## Formation energy, maximum zone-centre phonon frequency without LO shift and minimum optical phonon frequency of crystals that contain zinc

Below, the table shows the formation energy, maximum zone-centre phonon frequency without LO shift and minimum optical phonon frequency of 7 crystals that contain zinc, as we calculate them with SevenNet-0 in SevenNet.

```
crystal    structure  formation energy (eV/atom)  max. phonon at Γ, no LO shift (cm⁻¹)  min. optical phonon at Γ (cm⁻¹)
Zn4Te3Se       Pm-3m                       -0.24                                 133.3                           -98.87
CdZnS2          P3m1                       -0.70                                 293.9                            58.77
MgZnCl4         Cmmm                       -1.49                                 299.4                            28.46
MgZnGeO3        P3m1                       -1.64                                 559.0                          -110.49
ZnSiN2         P-6m2                       -0.07                                 612.2                          -374.78
ZnIn2SiO6     P4/mmm                       -1.29                                 867.6                          -263.75
Sr3ZnHF7        Amm2                       -3.04                                 904.1                          -172.75
```

As a rule, the table shows a lower minimum optical phonon frequency for crystals whose maximum zone-centre phonon frequency without LO shift is higher. Compared with ZnSiN2, Sr3ZnHF7 goes against the trend. It has a higher maximum zone-centre phonon frequency without LO shift, 904.1 cm⁻¹ instead of 612.2 cm⁻¹, and still its minimum optical phonon frequency of -172.75 cm⁻¹ is higher than the -374.78 cm⁻¹ of ZnSiN2. The minimum optical phonon frequency ranges from -374.78 cm⁻¹ for ZnSiN2 up to 58.77 cm⁻¹ for CdZnS2.

The table reports imaginary frequencies with a minus sign. Such a frequency tells us that this form of the structure is not stable.